For 15 crystals of space group Cmmm, minimum optical phonon frequency, mean nearest-neighbour distance and maximum zone-centre phonon frequency without LO shift were calculated with MACE-MPA-0, using MACE.

\begin{tabular}{lrrr}
\hline
crystal & min. optical phonon at Γ (cm⁻¹) & mean nearest-neighbour distance (Å) & max. phonon at Γ, no LO shift (cm⁻¹) \\
\hline
LiNb2O5 & -284.9 & 2.079 & 590 \\
TiTeO4 & -279.1 & 2.032 & 574 \\
HfTa3O8 & -172.8 & 2.168 & 592 \\
Mg6Te5Se & -91.3 & 2.886 & 179 \\
Mn3Co2NiSi6 & -87.0 & 2.378 & 408 \\
TaAsS4 & -85.0 & 2.438 & 361 \\
NbSnS4 & -59.4 & 2.480 & 338 \\
InPO4 & -36.4 & 1.786 & 795 \\
ZrTiSi2 & 61.5 & 2.618 & 336 \\
ZrNbNi4Si4 & 85.7 & 2.373 & 477 \\
MnNi2Pt & 86.5 & 2.614 & 265 \\
PtRuO4 & 94.8 & 1.993 & 581 \\
Fe4Ni3Pt & 108.7 & 2.529 & 271 \\
Fe2CoRh & 126.4 & 2.518 & 272 \\
NbW & 156.9 & 2.794 & 208 \\
\hline
\end{tabular}

The mean nearest-neighbour distance is largest for Mg6Te5Se, at 2.886 Å, and smallest for InPO4, at 1.786 Å. The maximum zone-centre phonon frequency without LO shift and the mean nearest-neighbour distance tend to move in opposite directions: a higher maximum zone-centre phonon frequency without LO shift mostly comes with a smaller mean nearest-neighbour distance. An exception: HfTa3O8 has a higher maximum zone-centre phonon frequency without LO shift than TiTeO4 (592 cm⁻¹ against 574 cm⁻¹), while its mean nearest-neighbour distance is larger (2.168 Å against 2.032 Å). The table lists imaginary phonon frequencies as negative numbers. Any negative value shows that this form of the structure is not stable.